On the maximum gap near the Fermi level and change in volume per atom of aluminium-doped crystals

Using VASP with r2SCAN, we computed maximum gap near the Fermi level and change in volume per atom for 9 aluminium-doped crystals. The values follow.

```
crystal     crystal structure                      defect  max. gap near the Fermi level (eV)  change in volume (%)
ScN               zinc blende  Al-doped, cell of 32 atoms                               2.690                -1.969
ZnCdHgTe3                P3m1  Al-doped, cell of 24 atoms                               0.493                -0.282
MgCd3Se2S2               Cmm2  Al-doped, cell of 32 atoms                               1.641                 0.295
ZnO                 rock salt  Al-doped, cell of 32 atoms                               1.389                 0.544
Li2SiO3                Cmc2_1  Al-doped, cell of 36 atoms                               5.570                 1.119
HgZnTe2                P6_3mc  Al-doped, cell of 32 atoms                               0.304                 1.226
ZnTe              zinc blende  Al-doped, cell of 32 atoms                               1.719                 1.254
MgZn2O3                P2_1/m  Al-doped, cell of 24 atoms                               2.158                 1.324
NaH                 rock salt  Al-doped, cell of 32 atoms                               1.859                 4.073
```

The change in volume per atom spans from -1.969 % for Al-doped ScN to 4.073 % for Al-doped NaH. Across these crystals, the change in volume per atom says little about the maximum gap near the Fermi level.